Below you'll find volume per atom, formation energy and density for 15 crystals that contain tantalum. These are calculated values. I used UPET 0.3.1 with PET-OMAD-S. The mean atomic mass column comes straight from the formula, not from the calculations.

```
crystal     structure  volume per atom (Å³)  mean atomic mass (u)  formation energy (eV/atom)  density (g/cm³)
TaGeSnC          P3m1                17.964                    96                      0.6411              8.9
Ta3NbSi4C8      I-4m2                12.181                    53                      0.1455              7.2
TaWGe4           Cmmm                15.386                   109                     -0.1321             11.8
TiTaRu2         P-6m2                15.039                   108                     -0.1485             11.9
TaNbC2           Ama2                11.326                    74                     -0.2559             10.9
TaNbRu2        P4/mmm                15.557                   119                     -0.2581             12.7
Ta2NbVSi4        Pmmm                14.778                    77                     -0.3247              8.7
TaNbWC3          P3m1                10.740                    82                     -0.3777             12.7
Ta5Sb2As2        C2/m                19.129                   144                     -0.3975             12.5
TiTa4Ru5       P4/mmm                15.186                   128                     -0.3976             14.0
TaWSi4           Cmmm                13.867                    80                     -0.4591              9.5
TaVMoC2           R3m                11.246                    70                     -0.4672             10.4
Ta5NbC6         P-3m1                10.957                    89                     -0.6803             13.5
Ta2Nb2V3N7       C2/m                 9.730                    57                     -1.1670              9.7
Ta3Nb3CN5          Cm                10.502                    75                     -1.2207             11.9
```

The volume per atom ranges from 9.730 Å³ for Ta2Nb2V3N7 to 19.129 Å³ for Ta5Sb2As2. If you sort by volume per atom, the mean atomic mass mostly rises along with it. A larger volume per atom tends to mean a higher mean atomic mass. The trend breaks for Ta3NbSi4C8 and TaNbWC3. Their volumes per atom are 12.181 Å³ and 10.740 Å³, their mean atomic masses 53 u and 82 u. So Ta3NbSi4C8 has the larger volume per atom but a lower mean atomic mass. I split the table. The 8 crystals that contain niobium average 11.971 Å³ in volume per atom. The remaining ones average 15.402 Å³.